Below are 10 films with (110) faces that contain ruthenium with their surface energy and mean nearest-neighbour distance. All values were calculated with PET-OMAD-S using UPET 0.3.1.

```
crystal        crystal structure    film  surface energy (J/m²)  mean nearest-neighbour distance (Å)
TiAlAgRu(110)              F-43m   6.6 Å                  1.675                                2.606
RuGe(110)              CsCl type  10.6 Å                  1.340                                2.537
TiRu2Sn(110)             Heusler   8.8 Å                  2.173                                2.575
HfRu(110)              CsCl type  11.5 Å                  2.340                                2.722
Al2CoRu(110)             Heusler   6.2 Å                  2.419                                2.477
Ta3Ru(110)                P4/mmm   4.5 Å                  2.602                                2.580
AgIrRu2(110)                Pmmm   8.9 Å                  2.022                                2.599
IrRuSi2(110)              P4/mmm  19.0 Å                  0.952                                2.477
AlRu(110)              CsCl type  12.6 Å                  2.349                                2.561
ZnRu2Si(110)              P4/mmm   4.1 Å                  2.126                                2.464
```

For this set, the mean nearest-neighbour distance and the surface energy look largely unrelated. Ta3Ru(110) comes out on top for surface energy with 2.602 J/m², while IrRuSi2(110) sits at the bottom with 0.952 J/m².